## Calculated values: shear modulus, elastic constant C44 and lattice parameter a of crystals with the rock-salt structure

This table covers 8 crystals with the rock-salt structure. Their shear modulus, elastic constant C44 and lattice parameter a were obtained from calculations with PET-OMat-S in UPET 0.3.1.

```
crystal  shear modulus (GPa)  C44 (GPa)  a (Å)
YSe                     17.1          1   5.77
HgTe                    18.8         16   6.15
TaN                     73.6         26   4.42
AlTe                    28.6         27   5.86
InN                     90.4        117   4.71
HoN                    126.8        125   4.88
TaC                    178.6        139   4.48
ZrC                    155.7        145   4.71
```

The shear modulus ranges from 17.1 GPa for YSe to 178.6 GPa for TaC. On the whole, the shear modulus increases with the elastic constant C44, though the trend admits exceptions. Take AlTe and TaN. The elastic constant C44 of AlTe is higher, 27 GPa against 26 GPa, but its shear modulus, 28.6 GPa, is lower than that of TaN, 73.6 GPa.